I calculated minimum direct gap, ionisation energy and electron affinity for 11 films with (11-20) faces with AM05, using SIESTA. The results are collected in the table below. The geometries had been relaxed with PBE before I ran these calculations.

| crystal | crystal structure | film | minimum direct gap (eV) | ionisation energy (eV) | electron affinity (eV) |
|---|---|---|---|---|---|
| Al2BiAs(11-20) | P3m1 | 12.8 Å | 0.792 | 4.2 | 3.6 |
| AlGa2InAs4(11-20) | R3m | 6.2 Å | 0.652 | 5.0 | 4.6 |
| AlInAs2(11-20) | R3m | 8.4 Å | 1.347 | 5.1 | 3.8 |
| Al2InSb3(11-20) | P3m1 | 6.7 Å | 0.404 | 4.7 | 4.5 |
| MgCdSe2(11-20) | P3m1 | 8.6 Å | 2.224 | 6.1 | 3.9 |
| Al2GaP3(11-20) | P3m1 | 3.9 Å | 2.230 | 5.7 | 3.5 |
| CsMgCl3(11-20) | P6_3/mmc | 14.9 Å | 5.043 | 6.6 | 1.5 |
| CdZnS2(11-20) | P3m1 | 8.0 Å | 2.330 | 6.1 | 3.8 |
| Ga2InSbAs2(11-20) | P3m1 | 6.4 Å | 0.669 | 4.8 | 4.3 |
| Ga3B2SbAs4(11-20) | R3m | 3.9 Å | 1.418 | 5.1 | 3.8 |
| Al3AsP2(11-20) | P3m1 | 9.9 Å | 1.017 | 5.3 | 4.5 |

The minimum direct gap and the ionisation energy tend to rise together: a larger minimum direct gap usually comes with a higher ionisation energy. An exception is Al2BiAs(11-20): its minimum direct gap (0.792 eV) is larger than that of AlGa2InAs4(11-20) (0.652 eV), yet its ionisation energy (4.2 eV) is lower than that of AlGa2InAs4(11-20) (5.0 eV). The mean ionisation energy is 4.9 eV for the 6 crystals that contain arsenic and 5.8 eV for those that do not. Of all the crystals, CsMgCl3(11-20) has the highest ionisation energy, at 6.6 eV, and Al2BiAs(11-20) has the lowest, at 4.2 eV.